# Minimum direct gap, effective electron mass and formation energy of crystals of three elements

The table lists 11 crystals of three elements with their minimum direct gap, effective electron mass and formation energy. All values come from PBEsol calculations run in VASP 6.6.1.

```
crystal,structure,minimum direct gap (eV),electron mass (mₑ),formation energy (eV/atom)
Li2Si2O5,Ccc2,5.281,0.6,-2.7096
SnCO4,P2_1,1.902,0.5,-1.3105
Lu2Pb2O7,C2/m,1.164,0.3,-2.1117
AlTlF4,I4/mcm,4.117,0.5,-2.9906
TiGe3O6,P4/mmm,1.872,0.3,-1.6724
MgCdO2,R-3m,1.810,0.2,-1.9024
InAuS3,Cc,1.509,0.7,-0.2701
Y2HfO5,Cmcm,4.371,0.5,-3.6746
ZrHfS4,Pc,0.980,0.8,-1.5599
Mg3ZnS4,R-3m,2.066,0.3,-1.2454
PtPb4O6,R-3c,0.300,0.4,-0.9293
```

Put the minimum direct gap next to the effective electron mass. No clear pattern shows up in this set. ZrHfS4 has the largest effective electron mass here, 0.8 mₑ. MgCdO2 has the smallest, 0.2 mₑ. Take the 3 crystals that contain sulfur as one group. Their effective electron mass averages 0.6 mₑ. Everything else averages 0.4 mₑ.